Calculated minimum direct gaps of crystals of four elements

This table contains minimum direct gaps of 10 crystals of four elements, computed at the G0W0@PBE level with VASP 6.6.1. Structural relaxation had been carried out separately, with rVV10, prior to these calculations. The mean atomic mass is derived from the chemical formula rather than from the calculations.

| crystal | minimum direct gap (eV) | mean atomic mass (u) |
|---|---|---|
| Sn4TeSeS2 (Pm) | 1.11 | 93.19 |
| Sr2TiSnO6 (P4/mmm) | 3.91 | 43.78 |
| SrPbPCl (Pmm2) | 2.08 | 90.31 |
| Ba2TiSnO6 (P4/mmm) | 3.08 | 53.72 |
| Ca2TiSnO6 (P4mm) | 4.10 | 34.27 |
| TiSnPb2O6 (P4mm) | 3.35 | 67.70 |
| SrPbPBr (Pmm2) | 2.00 | 101.42 |
| MgGe2SnO4 (P4mm) | 2.66 | 44.03 |
| Ga4TeSeS2 (P3m1) | 1.08 | 68.70 |
| Ge3SnSe2S2 (Pm) | 1.39 | 69.83 |

In general, the minimum direct gap is smaller where the mean atomic mass is higher. Not all crystals follow this pattern. For SrPbPBr, the mean atomic mass is 101.42 u and thus higher than the 68.70 u of Ga4TeSeS2, while the minimum direct gap of SrPbPBr (2.00 eV) is larger than that of Ga4TeSeS2 (1.08 eV). At the top of the range in minimum direct gap stands Ca2TiSnO6 with 4.10 eV. At the bottom stands Ga4TeSeS2 with 1.08 eV.